# Volume per atom and elastic constant C33 for crystals of space group P-6m2 that contain oxygen

The table below lists the volume per atom and elastic constant C33 of 6 crystals of space group P-6m2 that contain oxygen, calculated at the CHGNet 0.3.0 level with the chgnet package.

```json
[
  {"crystal": "V3GeS4O", "volume per atom (Å³)": 17.490, "C33 (GPa)": 254.72},
  {"crystal": "Ti3GeS4O", "volume per atom (Å³)": 17.458, "C33 (GPa)": 204.69},
  {"crystal": "Ni3GeS4O", "volume per atom (Å³)": 15.382, "C33 (GPa)": 316.35},
  {"crystal": "BaSrMn2O6", "volume per atom (Å³)": 13.680, "C33 (GPa)": 140.81},
  {"crystal": "Sc2NiSnO6", "volume per atom (Å³)": 12.366, "C33 (GPa)": 199.44},
  {"crystal": "MnIn2FeO6", "volume per atom (Å³)": 12.286, "C33 (GPa)": 196.27}
]
```

The highest elastic constant C33 belongs to Ni3GeS4O (316.35 GPa) and the lowest to BaSrMn2O6 (140.81 GPa). Crystals whose volume per atom is larger mostly show a higher elastic constant C33 as well. Compare V3GeS4O with Ni3GeS4O: volume per atom 17.490 Å³ against 15.382 Å³, elastic constant C33 254.72 GPa against 316.35 GPa. Here the larger volume per atom comes with a lower elastic constant C33, contrary to the tendency.